Crystals of space group Cm: calculated density and volume per atom

We compute the density and volume per atom of 12 crystals of space group Cm with rigid-ion Morse, using LAMMPS, and collect the results in the table below. Unlike the other columns, the mean atomic mass is not a calculated result. It follows from the formula alone.

| crystal | density (g/cm³) | mean atomic mass (u) | volume per atom (Å³) |
|---|---|---|---|
| Si2GeO6 | 4.54 | 25 | 9.14 |
| MgZnSi2O6 | 4.00 | 24 | 10.04 |
| Al4Si2GeSnO14 | 4.09 | 26 | 10.68 |
| MgZnGe2O6 | 5.02 | 33 | 10.94 |
| MgZn5O6 | 5.29 | 37 | 11.70 |
| MgZn2O3 | 4.77 | 34 | 11.77 |
| MgZnSn2O6 | 5.86 | 42 | 12.00 |
| Mg2TiSn3O10 | 5.03 | 38 | 12.64 |
| ZrSn3O8 | 5.59 | 48 | 14.25 |
| Zn4GeSn3O12 | 4.58 | 44 | 16.00 |
| Ba2Sr2CaO5 | 5.32 | 57 | 17.79 |
| ZrSi2SnO8 | 2.25 | 33 | 24.22 |

Of all entries, ZrSi2SnO8 shows the largest volume per atom, at 24.22 Å³, while Si2GeO6 shows the smallest volume per atom, at 9.14 Å³. A larger volume per atom mostly goes with a higher mean atomic mass in this set.

One exception is ZrSi2SnO8: its volume per atom is larger than that of MgZnSn2O6 (24.22 Å³ against 12.00 Å³), yet its mean atomic mass is lower (33 u against 42 u). Averaged over the 6 crystals that contain magnesium, the volume per atom is 11.52 Å³. The other crystals give a mean of 15.35 Å³. The volume per atom grows steadily through MgZnSi2O6 10.04 Å³, MgZnGe2O6 10.94 Å³, MgZnSn2O6 12.00 Å³, where a single element descends its group.